Using UPET with PET-OMAD-S, the Young's modulus and Grüneisen parameter were calculated for 10 crystals of space group R3, and the table below gives the values.

| crystal | Young's modulus (GPa) | Grüneisen parameter at 300 K |
|---|---|---|
| Ca3Ga3Ge2SnH3 | 77 | 1.40 |
| BaSr2Al3Ge3H3 | 87 | 1.47 |
| Ba2SrAl3Si3H3 | 90 | 1.32 |
| NaLiNb2O6 | 97 | 1.57 |
| TiCd2SnO6 | 118 | 1.46 |
| MgZnGe2O6 | 205 | 1.25 |
| Co3IrSi4 | 260 | 1.99 |
| AlGa3O6 | 271 | 1.42 |
| Co3NiSi4 | 282 | 1.87 |
| Al3GaO6 | 335 | 1.39 |

The Young's modulus spans from 77 GPa for Ca3Ga3Ge2SnH3 up to 335 GPa for Al3GaO6. As far as this table shows, the Young's modulus cannot be told from the Grüneisen parameter. The 3 crystals that contain hydrogen have a mean Young's modulus of 85 GPa, the others one of 224 GPa. Ca3Ga3Ge2SnH3 and Al3GaO6 have nearly the same Grüneisen parameter, 1.40 and 1.39, but clearly different Young's modulus, 77 GPa and 335 GPa. These calculations leave open whether each crystal can be made. Several may exist only on paper.